**Density of states near the Fermi level, substitution energy and distance to the site's neighbours in a set of point defects in crystals that contain nitrogen**

Below are the density of states near the Fermi level, substitution energy and distance to the site's neighbours of 6 point defects in crystals that contain nitrogen. All values were calculated with HSE06 in the unnamed code.

```
crystal  crystal structure                            defect  DOS within 0.4 eV of the Fermi level (states/eV per atom)  substitution energy (eV)  mean distance to neighbours (Å)
ZrHfN2               P-6m2        Ta-doped, cell of 36 atoms                                                      0.201                      1.43                            2.224
ZrN              rock salt        In-doped, cell of 32 atoms                                                      0.251                      5.27                            2.284
W2N3                     –  O-doped, sheet, cell of 35 atoms                                                      0.214                     -3.40                            2.055
MoN                 P6_3mc        Cr-doped, cell of 32 atoms                                                      0.269                      0.94                            2.107
NbN              NiAs type         H-doped, cell of 36 atoms                                                      0.199                      3.24                            2.195
TiN              rock salt        Gd-doped, cell of 32 atoms                                                      0.274                      2.40                            2.255
```

Crystals with a higher substitution energy mostly have a larger distance to the site's neighbours as well. The tendency does not hold for H-doped NbN and Ta-doped ZrHfN2. Although the substitution energy of H-doped NbN is higher (3.24 eV against 1.43 eV), its distance to the site's neighbours is smaller (2.195 Å against 2.224 Å). The substitution energy ranges from -3.40 eV for O-doped W2N3 to 5.27 eV for In-doped ZrN. Each defect is neutral, and its energy is calculated for atoms exchanged with the pure elements.